## Crystals of three elements: Poisson's ratio, minimum optical phonon frequency, longitudinal speed of sound and shear modulus

For 9 crystals of three elements, the Poisson's ratio, minimum optical phonon frequency, longitudinal speed of sound and shear modulus given here were computed with PET-OMat-S, using UPET.

```
crystal               Poisson's ratio  min. optical phonon at Γ (cm⁻¹)  longitudinal speed of sound (km/s)  shear modulus (GPa)
Mg2SnS3 (P-3m1)                 0.245                            68.83                                5.70                 39.5
In2AuPd2 (P3m1)                 0.392                            61.86                                3.39                 21.7
CuAu3Sn4 (P-3m1)                0.354                            36.60                                3.15                 23.0
MnFe14Co (Cmmm)                 0.257                           112.70                                5.60                 83.6
TiCr2Ga5 (I4/mmm)               0.195                           100.63                                4.50                 52.6
RuWSi (half-Heusler)            0.363                           211.97                                5.62                 71.3
CdPbSe2 (P6_3mc)                0.396                            11.06                                2.50                  6.7
Al3Ni2Ag (P4/mmm)               0.324                            73.80                                5.65                 52.3
Pt2WMo5 (P-4m2)                 0.362                            80.88                                5.05                 76.6
```

There is a broad tendency for the minimum optical phonon frequency to follow the shear modulus, so that a higher shear modulus mostly comes with a higher minimum optical phonon frequency. Among the crystals that break the pattern are CuAu3Sn4 and In2AuPd2, where a higher shear modulus for CuAu3Sn4 (23.0 GPa against 21.7 GPa) goes with a lower minimum optical phonon frequency (36.60 cm⁻¹ against 61.86 cm⁻¹).